**The substitution energy and change in volume per atom of copper-doped crystals from calculation**

The table lists the substitution energy and change in volume per atom of 9 copper-doped crystals, calculated with PET-OMAD-S in UPET.

| crystal | crystal structure | defect | substitution energy (eV) | change in volume (%) |
|---|---|---|---|---|
| Co2Ni2Si7Ge | Fmm2 | Cu-doped, cell of 24 atoms | 0.9 | 0.1 |
| HfN | rock salt | Cu-doped, cell of 54 atoms | 3.7 | −0.1 |
| SrCd2As2 | P-3m1 | Cu-doped, cell of 30 atoms | 0.8 | −1.5 |
| ZnCdTe2 | P3m1 | Cu-doped, cell of 36 atoms | 0.9 | −2.0 |
| CoNi2Si6 | Immm | Cu-doped, cell of 36 atoms | 0.5 | −0.2 |
| PtS | P4_2/m | Cu-doped, cell of 32 atoms | 0.6 | −0.2 |
| Be3P2 | Ia-3 | Cu-doped, cell of 40 atoms | 0.6 | 0.4 |
| TiPd2WSi4 | P4/mmm | Cu-doped, cell of 32 atoms | 1.0 | −0.5 |
| PdPt | R-3m | Cu-doped, cell of 32 atoms | 0.0 | −0.6 |

Cu-doped HfN has the highest substitution energy in the table, at 3.7 eV, and Cu-doped PdPt the lowest, at 0.0 eV. The change in volume per atom and the substitution energy show no clear relation in this table. The defects are neutral, and their energies refer to atoms exchanged with the pure elements.